**Data set: maximum atomic spin moment and degree of spin polarisation near the Fermi level of crystals that contain iron**

Included here are 10 crystals that contain iron, each with its maximum atomic spin moment and degree of spin polarisation near the Fermi level. The calculations were carried out in SIESTA 5.4.2 at the PBEsol level.

| crystal | max. spin moment of an atom (μB) | degree of spin polarisation (%) |
|---|---|---|
| AlFe2B2 (Cmmm) | 1.3 | 13 |
| MnFeO2 (I4_1/amd) | 4.2 | 34 |
| Sr2FeRuO6 (Fm-3m) | 3.2 | 36 |
| Mn3Zn4Fe (P4/mmm) | 2.9 | 40 |
| Ca2VFeO6 (P4/mmm) | 2.4 | 44 |
| Fe7Ru (Im-3m) | 2.4 | 44 |
| FePdB (Ima2) | 2.3 | 47 |
| SrZrFe2O6 (P4/mmm) | 2.1 | 59 |
| InFe2Rh3 (P-3m1) | 3.2 | 80 |
| Sr2FeBiO6 (Fm-3m) | 2.5 | 91 |

At 4.2 μB, the maximum atomic spin moment of MnFeO2 is the largest in the table, whereas that of AlFe2B2, at 1.3 μB, is the smallest. Sorting by degree of spin polarisation near the Fermi level does not bring the values of maximum atomic spin moment into any recognisable order.